## Table of distance to the site's neighbours and density of states near the Fermi level: point defects in crystals that contain tantalum

The following 10 point defects in crystals that contain tantalum were calculated with rVV10 in the unnamed code, and the table reports their distance to the site's neighbours and density of states near the Fermi level.

| crystal | crystal structure | defect | mean distance to neighbours (Å) | DOS within 0.4 eV of the Fermi level (states/eV per atom) |
|---|---|---|---|---|
| TaWO4 | P-6m2 | V-doped, cell of 24 atoms | 2.026 | 0.193 |
| TaWMo2S8 | Pmm2 | Cl-doped, cell of 24 atoms | 2.531 | 0.347 |
| TaMo4Se10 | P1 | W-doped, cell of 30 atoms | 2.574 | 0.374 |
| TaS2 | P6_3/mmc | Cl-doped, cell of 24 atoms | 2.625 | 0.550 |
| TaNbPdSe6 | Cm | As-doped, cell of 45 atoms | 2.680 | 0.263 |
| TaWSe3S | P3m1 | Sb-doped, cell of 24 atoms | 2.708 | 0.481 |
| Hf2TiTaSe8 | C2/m | Sb-doped, cell of 36 atoms | 2.859 | 0.385 |
| TaMnTe2Se2 | P-6m2 | Mg-doped, cell of 24 atoms | 2.861 | 0.637 |
| TaSe2 | P6_3/mmc | 25% Sb | 3.026 | 0.632 |
| Ta2W2Te3Se2S3 | P3m1 | 25% Bi | 3.142 | 0.475 |

The highest density of states near the Fermi level in the table belongs to Mg-doped TaMnTe2Se2 (0.637 states/eV per atom), and the lowest to V-doped TaWO4 (0.193 states/eV per atom). Taken as a whole, the entries with a larger distance to the site's neighbours also show a higher density of states near the Fermi level in most cases. Sb-doped Hf2TiTaSe8 and Cl-doped TaS2 run counter to this tendency. Sb-doped Hf2TiTaSe8 has the larger distance to the site's neighbours of the two, 2.859 Å against 2.625 Å, but a lower density of states near the Fermi level, 0.385 states/eV per atom against 0.550 states/eV per atom. As-doped TaNbPdSe6 and Sb-doped TaWSe3S have nearly the same distance to the site's neighbours (2.680 Å and 2.708 Å) but clearly different densities of states near the Fermi level (0.263 states/eV per atom and 0.481 states/eV per atom).